## Films that contain fluorine: mean nearest-neighbour distance and surface energy

Below are the mean nearest-neighbour distance and surface energy of 9 films that contain fluorine, each calculated with PET-OMAD-S using UPET.

```
crystal	crystal structure	film	mean nearest-neighbour distance (Å)	surface energy (J/m²)
Rb2NiF6(110)	Fm-3m	5.9 Å	2.020	0.17
Cs2InAgF6(110)	Fm-3m	6.4 Å	2.274	0.29
BaIF(100)	P4/nmm	11.5 Å	2.875	0.32
PbF2(010)	Pnma	9.6 Å	2.389	0.36
SnF2(001)	P4_12_12	6.2 Å	2.161	0.38
CdF2(111)	fluorite	9.3 Å	2.334	0.40
SrCaF4(11-20)	R-3m	7.9 Å	2.313	0.57
PdF4(100)	I4_1md	13.2 Å	1.890	0.65
YOF(0001)	R-3m	12.5 Å	2.289	1.12
```

The surface energy does not follow the mean nearest-neighbour distance in any clear way here. With mean nearest-neighbour distances of 2.274 Å and 2.289 Å, Cs2InAgF6(110) and YOF(0001) are almost alike. Their surface energies, 0.29 J/m² and 1.12 J/m², are not.